# Computed band gaps of selected crystals of space group I-4

The table below lists the band gaps of 15 crystals of space group I-4, as calculated with G0W0@PBE in VASP 6.6.1. The structural parameters on which these values rest were obtained in an earlier relaxation with PBEsol. The column giving the mean atomic mass follows from the formula and therefore carries no computational uncertainty.

| crystal | band gap (eV) | mean atomic mass (u) |
|---|---|---|
| AlNO4 | 8.9 | 17 |
| BeSO4 | 10.3 | 18 |
| NaLiAsPN4 | 5.6 | 24 |
| BeSeO4 | 7.4 | 25 |
| Na2SbPN4 | 3.8 | 32 |
| BeTeO4 | 5.3 | 33 |
| Zr2SiGeO8 | 6.0 | 34 |
| SiGeS4 | 3.8 | 38 |
| SiGeSn2O8 | 3.0 | 39 |
| AlBiO4 | 3.6 | 50 |
| HfTiS4 | 3.0 | 59 |
| SiPbS4 | 1.5 | 61 |
| Al5Sb4As | 1.7 | 70 |
| Li2AlGaTe4 | 2.7 | 78 |
| GeSnSe4 | 2.1 | 85 |

Of all entries, the band gap is largest for BeSO4 and smallest for SiPbS4, the values being 10.3 eV and 1.5 eV respectively. Taken as a whole, the data suggest that a larger band gap is usually accompanied by a lower mean atomic mass.

The tendency does not hold for Zr2SiGeO8 and Na2SbPN4. With a band gap of 6.0 eV, Zr2SiGeO8 exceeds Na2SbPN4 (3.8 eV) in this respect, but its mean atomic mass of 34 u is higher than that of Na2SbPN4, which is 32 u. A further exception is Li2AlGaTe4, whose band gap is larger than that of SiPbS4 (2.7 eV against 1.5 eV), yet whose mean atomic mass, at 78 u, is higher than the 61 u found for SiPbS4. Of the crystals listed, 3 contain beryllium. Their band gap averages 7.7 eV, while the remaining crystals average 3.8 eV.